For 10 crystals that contain tin, we calculated the mean nearest-neighbour distances with PBE+SOC, using VASP. The results are collected in the table below. Unlike the other columns, the mean atomic mass is simply worked out from the formula.

| crystal | structure | mean nearest-neighbour distance (Å) | mean atomic mass (u) |
|---|---|---|---|
| SnO2 | fluorite | 2.22 | 50.2 |
| SnC | zinc blende | 2.21 | 65.4 |
| SnTe | rock salt | 3.20 | 123.2 |
| Si2GeSn | P3m1 | 2.49 | 61.9 |
| SiGe4Sn3 | P3m1 | 2.58 | 84.3 |
| SnPbSeS | R3m | 2.96 | 109.2 |
| BaSnO3 | cubic perovskite | 2.27 | 60.8 |
| SnSe | rock salt | 3.03 | 98.8 |
| LaSn3 | Cu3Au type | 3.40 | 123.8 |
| Si3Sn | P3m1 | 2.44 | 50.7 |

The mean atomic mass and the mean nearest-neighbour distance broadly follow each other in this table: where one is higher, the other is mostly larger. An example that does not fit is SnC, whose mean atomic mass (65.4 u) is higher than that of Si3Sn (50.7 u), although its mean nearest-neighbour distance (2.21 Å) is smaller than that of Si3Sn (2.44 Å).